## Table of density, volume per atom and minimum direct gap for crystals of space group P-3m1 that contain selenium

Listed here are 6 crystals of space group P-3m1 that contain selenium together with their density, volume per atom and minimum direct gap, which were obtained from r2SCAN calculations in VASP.

| crystal | density (g/cm³) | volume per atom (Å³) | minimum direct gap (eV) |
|---|---|---|---|
| Ca3SeO2 | 3.7 | 17.454 | 2.256 |
| La2SeO2 | 6.2 | 20.751 | 2.915 |
| Sr3SeO2 | 4.9 | 21.190 | 2.454 |
| Ba3SeO2 | 5.7 | 25.567 | 2.142 |
| BaAg2Se2 | 6.3 | 26.914 | 1.006 |
| HgPb2Se3 | 8.6 | 27.300 | 0.766 |

Moving to entries with a larger volume per atom, one usually finds that the minimum direct gap is smaller. This does not hold for La2SeO2 compared with Ca3SeO2. With a larger volume per atom, 20.751 Å³ versus 17.454 Å³, La2SeO2 nonetheless has a larger minimum direct gap, 2.915 eV versus 2.256 eV. With 2.915 eV, La2SeO2 shows the largest minimum direct gap in the table, while the smallest minimum direct gap, 0.766 eV, belongs to HgPb2Se3.